## Heat capacity at 300 K, maximum zone-centre phonon frequency without LO shift, entropy at 298 K and density of crystals that contain lanthanum

Each row holds one of 8 crystals that contain lanthanum, together with its heat capacity at 300 K, maximum zone-centre phonon frequency without LO shift, entropy at 298 K and density. The values come from PBEsol calculations run in VASP.

| crystal | structure | isobaric heat capacity at 300 K (J/(K·mol of atoms)) | max. phonon at Γ, no LO shift (cm⁻¹) | entropy at 298 K (J/(K·mol of atoms)) | density (g/cm³) |
|---|---|---|---|---|---|
| LaNbO4 | C2/c | 20 | 784.6 | 21 | 6.04 |
| LaNi2Si2 | I4/mmm | 24 | 340.6 | 30 | 6.54 |
| RbLaSe2 | R-3m | 25 | 163.6 | 44 | 4.81 |
| LaNi2 | cubic Laves | 25 | 232.1 | 39 | 8.99 |
| LaTe | rock salt | 25 | 156.5 | 45 | 6.79 |
| LaAuSb2 | P4/nmm | 25 | 157.9 | 47 | 9.51 |
| CaLa | P4/mmm | 26 | 152.2 | 51 | 4.02 |
| LaSn3 | Cu3Au type | 26 | 147.8 | 48 | 7.76 |

Sorting by entropy at 298 K brings out a trend: the maximum zone-centre phonon frequency without LO shift is mostly lower where the entropy at 298 K is higher, even if not in every case. One exception is LaAuSb2: its entropy at 298 K is higher than that of LaTe (47 J/(K·mol of atoms) against 45 J/(K·mol of atoms)), yet its maximum zone-centre phonon frequency without LO shift is higher, at 157.9 cm⁻¹ against 156.5 cm⁻¹. The highest maximum zone-centre phonon frequency without LO shift in the table belongs to LaNbO4, at 784.6 cm⁻¹, and the lowest to LaSn3, at 147.8 cm⁻¹.